# A table of crystals that contain tellurium with their densities of states near the Fermi level

Here are 13 crystals that contain tellurium together with their densities of states near the Fermi level. These values are calculated, not measured: the method is r2SCAN, and the program is VASP 6.6.1. Before these calculations, the crystal structures had been relaxed with r2SCAN+D3(BJ). Note the difference in kind here: the mean atomic mass comes from the formula alone, not from the calculations.

```
crystal      structure  DOS within 0.2 eV of the Fermi level (states/eV per atom)  mean atomic mass (u)
ZrHfTe2Se2        P2/m                                                      0.080                   114
HfTe2        CdI2 type                                                      0.158                   145
Sn2TeSe3          P3m1                                                      0.490                   100
ReTeSe          P6_3mc                                                      0.856                   131
Hf2TiTe6         P-3m1                                                      0.291                   130
IrTe2        CdI2 type                                                      0.547                   149
SnTe2        CdI2 type                                                      0.508                   125
In2Te3            R-3m                                                      0.225                   122
PtTe              R-3m                                                      0.440                   161
TaMoTe2S2        P-6m2                                                      0.575                    99
Hf3Te2          I4/mmm                                                      0.389                   158
ZrTe2        CdI2 type                                                      0.222                   115
ZrHf2Te2Se4       P3m1                                                      0.178                   113
```

In this set of crystals, knowing the mean atomic mass tells us little about the density of states near the Fermi level. Compare ReTeSe and Hf2TiTe6. Their mean atomic mass is nearly the same (131 u and 130 u), but their density of states near the Fermi level differs clearly: 0.856 states/eV per atom against 0.291 states/eV per atom. Whether every crystal here can actually be made is not something these calculations show. Some of them are known only on paper.